### Band gap and electron affinity for a set of films that contain barium

Listed below are 10 films that contain barium with their band gap and electron affinity. The values were calculated in GPAW 26.7.0 at the PBEsol level. Structural relaxation had been done beforehand with PBE.

```
crystal          crystal structure    film  band gap (eV)  electron affinity (eV)
BaF2(111)                 fluorite  14.4 Å            6.1                   1.127
BaCl2(110)                fluorite  15.5 Å            4.8                   1.423
Ba2SnO4(001)                I4/mmm  13.4 Å            2.3                   1.432
Ba2S3(110)                  I4_1md   8.6 Å            2.1                   2.080
Ba2TiO4(001)                I4/mmm  13.5 Å            1.8                   1.475
BaO(110)                 rock salt   7.9 Å            1.7                   1.075
Ba2PbO4(001)                I4/mmm  20.1 Å            1.2                   2.851
BaTe(110)                rock salt  12.5 Å            1.2                   2.691
BaAg2S2(11-20)               P-3m1   8.8 Å            1.0                   3.131
BaCd2Sb2(10-11)              P-3m1   3.7 Å            0.7                   3.394
```

Crystals with a larger electron affinity mostly had a smaller band gap. One counterexample was Ba2SnO4(001), whose electron affinity of 1.432 eV was larger than that of BaO(110), at 1.075 eV. Its band gap, 2.3 eV, was nevertheless larger than the 1.7 eV found for BaO(110). Although BaCl2(110) and Ba2SnO4(001) were almost equal in electron affinity (1.423 eV and 1.432 eV), their band gap was not: 4.8 eV for BaCl2(110) and 2.3 eV for Ba2SnO4(001). The calculated electron affinity was largest for BaCd2Sb2(10-11) (3.394 eV) and smallest for BaO(110) (1.075 eV).